UPET was used to calculate formation energy, longitudinal speed of sound and elastic constant C11 at the PET-MAD-S 1.6 level for 10 crystals of space group P6_3mc, and the table reports the values obtained.

\begin{tabular}{lrrr}
\hline
crystal & formation energy (eV/atom) & longitudinal speed of sound (km/s) & C11 (GPa) \\
\hline
CaGa2GeTe & -0.544 & 4.2 & 92.09 \\
BeAgSb & 0.195 & 3.5 & 92.28 \\
KSnBi & -0.365 & 2.6 & 38.13 \\
Ge3Pb & 0.184 & 3.7 & 84.72 \\
CsSnAs & -0.486 & 2.9 & 39.58 \\
LuPdGe & -0.962 & 4.0 & 196.51 \\
ScGaAu & -0.812 & 3.9 & 182.89 \\
RbSnAs & -0.489 & 3.2 & 45.81 \\
LuCdGe & -0.385 & 3.5 & 112.82 \\
Hg2SeS & -0.235 & 3.0 & 67.72 \\
\hline
\end{tabular}

The highest longitudinal speed of sound in the table belongs to CaGa2GeTe (4.2 km/s), the lowest to KSnBi (2.6 km/s). The data show a tendency for a higher elastic constant C11 to go with a higher longitudinal speed of sound. The tendency does not hold for ScGaAu compared with CaGa2GeTe. Although the elastic constant C11 of ScGaAu is higher (182.89 GPa against 92.09 GPa), its longitudinal speed of sound, 3.9 km/s, is lower than the 4.2 km/s of CaGa2GeTe. Splitting the table into the 3 crystals that contain tin and the remainder gives mean longitudinal speeds of sound of 2.9 km/s and 3.7 km/s, respectively.